This table covers 6 crystals of two elements. Its columns give the degree of spin polarisation near the Fermi level, density of states near the Fermi level and net spin moment per atom. The numbers come from SCAN calculations run in VASP 6.6.1. Keep in mind how the structures were prepared. They were relaxed earlier with r2SCAN.

| crystal | structure | degree of spin polarisation (%) | DOS within 0.2 eV of the Fermi level (states/eV per atom) | net moment per atom (μB) |
|---|---|---|---|---|
| Ti3Cu4 | I4/mmm | 7.5 | 0.383 | 0.06 |
| AlCo | P2_13 | 18.5 | 0.765 | 0.23 |
| LuNi5 | P6/mmm | 52.1 | 0.733 | 0.33 |
| CoGe | P2_13 | 35.7 | 0.228 | 0.51 |
| Ni3Pt | Cu3Au type | 73.1 | 1.180 | 0.73 |
| CoPd3 | P6_3/mmc | 74.9 | 1.044 | 0.79 |

- There is a tendency in the table. Crystals with a higher density of states near the Fermi level generally show a higher degree of spin polarisation near the Fermi level. It holds for most crystals, but not necessarily for all.
- The trend has exceptions, and Ti3Cu4 and CoGe are one example. Ti3Cu4 has a higher density of states near the Fermi level than CoGe (0.383 states/eV per atom versus 0.228 states/eV per atom). Still, the degree of spin polarisation near the Fermi level of Ti3Cu4 is lower (7.5 % versus 35.7 %).
- Which crystal has the highest density of states near the Fermi level? The answer is Ni3Pt, with 1.180 states/eV per atom. The lowest density of states near the Fermi level is found for CoGe, with 0.228 states/eV per atom.